A table of band gaps for crystals of space group R3m

This table gives calculated band gaps for 8 crystals of space group R3m. The calculations used HSE06 and were run in VASP. Relaxation of the structures was done separately, with PBEsol. Mean atomic masses were taken from the formulas rather than calculated.

| crystal | mean atomic mass (u) | band gap (eV) |
|---|---|---|
| Al5SbAs4 | 55.64 | 1.2 |
| Hf4SeS7 | 84.78 | 1.1 |
| Sc2PdPtBi2 | 134.90 | 0.2 |
| AlGa3SbP3 | 56.35 | 0.5 |
| YScIn2N4 | 52.44 | 2.2 |
| AlIn3Sb4 | 107.31 | 0.8 |
| Hg4SnTeS4 | 117.69 | 0.0 |
| GaCuTeS | 73.23 | 1.0 |

Where the mean atomic mass is higher, the band gap is usually smaller. Hf4SeS7 and AlGa3SbP3 are an exception. Hf4SeS7 has a higher mean atomic mass than AlGa3SbP3 (84.78 u and 56.35 u), but a larger band gap (1.1 eV and 0.5 eV). The band gap is largest for YScIn2N4 (2.2 eV) and smallest for Hg4SnTeS4 (0.0 eV).